This table holds elastic constant C44 and volume per atom for 9 crystals that contain bismuth, each obtained from PET-OMat-S calculations run in UPET 0.3.1.

| crystal | C44 (GPa) | volume per atom (Å³) |
|---|---|---|
| ScAl2BiO6 (R3) | 80.1 | 10.7 |
| Mn2NiAuBi2 (R3m) | 24.5 | 21.4 |
| Cs4NbBiCl12 (R-3m) | 1.9 | 37.2 |
| YPdBi (half-Heusler) | 42.3 | 25.5 |
| GaIn2BBi4 (P3m1) | 14.2 | 33.7 |
| YFeBi2O6 (R3) | 35.2 | 14.5 |
| Li2NbBiO6 (R-3) | 77.8 | 11.7 |
| Nb3Bi (Pm-3n) | 29.4 | 19.6 |
| Al4In2BiAs4P (P3m1) | 24.0 | 26.2 |

Of all entries, ScAl2BiO6 reaches the highest elastic constant C44 (80.1 GPa), while Cs4NbBiCl12 has the lowest (1.9 GPa). A larger volume per atom tends to go with a lower elastic constant C44 in this set. YPdBi and Nb3Bi go against this: YPdBi has the larger volume per atom (25.5 Å³ against 19.6 Å³), yet its elastic constant C44 is higher, 42.3 GPa against 29.4 GPa.